# Table of calculated minimum optical phonon frequency, volume per atom, elastic constant C11 and elastic constant C12: crystals of space group I4mm

Listed below are 10 crystals of space group I4mm together with their minimum optical phonon frequency, volume per atom, elastic constant C11 and elastic constant C12. Each value comes from a calculation with PET-OMat-S in UPET.

| crystal | min. optical phonon at Γ (cm⁻¹) | volume per atom (Å³) | C11 (GPa) | C12 (GPa) |
|---|---|---|---|---|
| Ti2VC2N | 227.03 | 9.62 | 506 | 177.09 |
| Ti2NbC2N | 191.81 | 10.49 | 491 | 184.59 |
| VAlMo | 191.49 | 14.95 | 249 | 142.23 |
| Ti2TaC2N | 168.61 | 10.42 | 500 | 187.32 |
| LaBC | 124.30 | 18.69 | 121 | 40.28 |
| LaAl3Ni | 99.16 | 19.33 | 139 | 36.45 |
| Ni4Pd3SiGe4 | 59.10 | 14.09 | 189 | 108.00 |
| SrPtSn3 | 50.29 | 27.08 | 88 | 46.12 |
| HfNbCrN3 | 32.74 | 10.71 | 404 | 185.73 |
| GaAuSn | 21.75 | 21.37 | 63 | 53.25 |

The highest elastic constant C12 in the table belongs to Ti2TaC2N (187.32 GPa), and the lowest belongs to LaAl3Ni (36.45 GPa). In most cases, a larger volume per atom goes together with a lower elastic constant C12. Comparing SrPtSn3 with LaAl3Ni shows an exception. The volume per atom of SrPtSn3 is larger (27.08 Å³ against 19.33 Å³), while its elastic constant C12 is higher (46.12 GPa against 36.45 GPa). In the comparison of HfNbCrN3 with Ti2VC2N, the tendency is broken as well. The volume per atom is 10.71 Å³ for HfNbCrN3 and 9.62 Å³ for Ti2VC2N, so HfNbCrN3 has the larger volume per atom. The elastic constant C12 of HfNbCrN3 is still higher, with 185.73 GPa against 177.09 GPa.